Selected point defects in crystals that contain osmium: calculated change in volume per atom, substitution energy and distance to the site's neighbours

This table contains calculated change in volume per atom, substitution energy and distance to the site's neighbours for 6 point defects in crystals that contain osmium. Method: PET-MAD-S 1.6. Code: UPET.

| crystal | crystal structure | defect | change in volume (%) | substitution energy (eV) | mean distance to neighbours (Å) |
|---|---|---|---|---|---|
| CsOs2O6 | Fd-3m | Ba-doped, cell of 36 atoms | -1.03 | -2.49 | 2.96 |
| OsSe2 | Pa-3 | S-doped, cell of 24 atoms | -1.01 | -0.19 | 2.45 |
| AlOs2W | Heusler | Si-doped, cell of 32 atoms | -0.35 | 1.24 | 2.62 |
| ScOs2 | P6_3/mmc | Hf-doped, cell of 36 atoms | 0.07 | 0.01 | 3.07 |
| Ba2LiOsO6 | Fm-3m | W-doped, cell of 40 atoms | 0.71 | -5.15 | 1.93 |
| OsO2 | P4_2/mnm | Ta-doped, cell of 24 atoms | 1.92 | -5.13 | 2.00 |

The substitution energy ranges from -5.15 eV for W-doped Ba2LiOsO6 to 1.24 eV for Si-doped AlOs2W. Crystals with a larger distance to the site's neighbours tend to have a higher substitution energy. A deviation: Ba-doped CsOs2O6 has distance to the site's neighbours 2.96 Å and substitution energy -2.49 eV, while S-doped OsSe2 has distance to the site's neighbours 2.45 Å and substitution energy -0.19 eV. Although the distance to the site's neighbours of Ba-doped CsOs2O6 is larger, its substitution energy is lower. The 3 crystals that contain oxygen have a mean substitution energy of -4.26 eV, the remaining ones 0.35 eV. The defects are neutral. Their energies refer to atoms exchanged with the pure elements.